The values below are calculated, not measured. They give the effective electron mass and band gap of 11 crystals that contain oxygen, from TPSS runs in Quantum ESPRESSO 7.5. The crystal structures were relaxed beforehand with r2SCAN.

| crystal | structure | electron mass (mₑ) | band gap (eV) |
|---|---|---|---|
| LaAlO3 | cubic perovskite | 0.49 | 3.5 |
| Ca2OF2 | Cmmm | 0.64 | 3.3 |
| SrCaC2O6 | Pmc2_1 | 2.65 | 5.2 |
| Sr2CaMgC4O12 | Pm | 2.17 | 4.8 |
| TiO2 | P6_222 | 1.19 | 3.7 |
| Zr3HfO8 | P1 | 1.47 | 3.9 |
| Ba2ZrTiO6 | P4/mmm | 0.62 | 2.5 |
| LaScAl2O6 | P4/mmm | 0.73 | 2.2 |
| BaO | rock salt | 0.50 | 2.1 |
| ScAlO3 | cubic perovskite | 0.60 | 1.7 |
| SrMgC2O6 | Pmc2_1 | 2.01 | 4.6 |

SrCaC2O6 has the largest effective electron mass in the table, 2.65 mₑ. LaAlO3 has the smallest, 0.49 mₑ. In most cases, a crystal with a larger effective electron mass also has a larger band gap. This is a tendency, not a law. LaAlO3 and LaScAl2O6 are a counterexample. With 0.73 mₑ against 0.49 mₑ, LaScAl2O6 has the larger effective electron mass. But its band gap is smaller: 2.2 eV, against 3.5 eV for LaAlO3.